**Band gaps of crystals that contain nitrogen from calculation**

The following table reports calculated band gaps for 10 crystals that contain nitrogen, obtained with HSE06@PBE in GPAW 26.7.0. The crystal structures used in these calculations had been relaxed beforehand with rev-vdW-DF2. The mean atomic mass listed in the table is not a calculated quantity but follows directly from the chemical formula.

| crystal | mean atomic mass (u) | band gap (eV) |
|---|---|---|
| AlB3As2N2 (Pmm2) | 29.66 | 0.9 |
| Ge2NF (Pmn2_1) | 44.57 | 1.1 |
| Ga7InN8 (Cmm2) | 44.68 | 2.0 |
| Ga2NCl (Pmn2_1) | 47.23 | 2.6 |
| GaN (zinc blende) | 41.87 | 2.9 |
| AlBN2 (P-3m1) | 16.45 | 3.4 |
| AlB3N4 (Pm) | 14.43 | 4.3 |
| Al3B5N8 (C2) | 15.44 | 4.4 |
| AlBN2 (Pmmn) | 16.45 | 4.7 |
| BN (zinc blende) | 12.41 | 5.9 |

Among the crystals considered, BN has the largest band gap (5.9 eV), whereas AlB3As2N2 has the smallest band gap (0.9 eV). For the majority of entries, a crystal whose band gap is larger than that of another has a lower mean atomic mass.

For Ga2NCl and AlB3As2N2 the trend is reversed: Ga2NCl has the larger band gap of the two (2.6 eV against 0.9 eV), while its mean atomic mass is higher (47.23 u against 29.66 u). The mean band gap is 3.9 eV among the 6 crystals that contain boron and 2.1 eV among the remaining ones.